# Exercise: net spin moment per atom, density and mean nearest-neighbour distance of crystals of space group I4/mmm

Each row of the table is one of 13 crystals of space group I4/mmm. The columns give net spin moment per atom, density and mean nearest-neighbour distance, calculated with PBE and the program VASP 6.6.1.

| crystal | net moment per atom (μB) | density (g/cm³) | mean nearest-neighbour distance (Å) |
|---|---|---|---|
| SrMnBiAs | 0.000 | 6.63 | 2.92 |
| K2NiF4 | 0.000 | 3.23 | 2.21 |
| Fe2CoNi | 1.837 | 8.41 | 2.50 |
| FeCo2Ni2 | 1.431 | 8.74 | 2.47 |
| Li2MnCl4 | 0.000 | 2.53 | 2.52 |
| Co3Pd2 | 1.192 | 10.13 | 2.53 |
| CrH2 | 0.000 | 5.05 | 1.79 |
| PrAl2Ga2 | 0.482 | 5.54 | 2.70 |
| Mg5Cu2O7 | 0.116 | 4.45 | 2.10 |
| TmAg2B2C | 0.227 | 8.25 | 1.97 |
| Fe4Pt | 2.242 | 10.95 | 2.51 |
| LaCo2As2 | 0.326 | 7.75 | 2.52 |
| Ba2Ti2Co2As4O | 0.107 | 6.05 | 2.51 |

For Fe4Pt the density is 10.95 g/cm³, the highest value in the table. For Li2MnCl4 it is 2.53 g/cm³, the lowest value. Next we compare the net spin moment per atom with the density. Crystals with a larger net spin moment per atom mostly have a higher density as well. An example against the trend is Mg5Cu2O7 compared with SrMnBiAs. With 0.116 μB against 0.000 μB, Mg5Cu2O7 has the larger net spin moment per atom. Its density, however, is lower: 4.45 g/cm³ against 6.63 g/cm³. Consider only the 3 crystals that contain iron. Their mean density comes to 9.37 g/cm³. The remaining crystals give a mean of 5.96 g/cm³.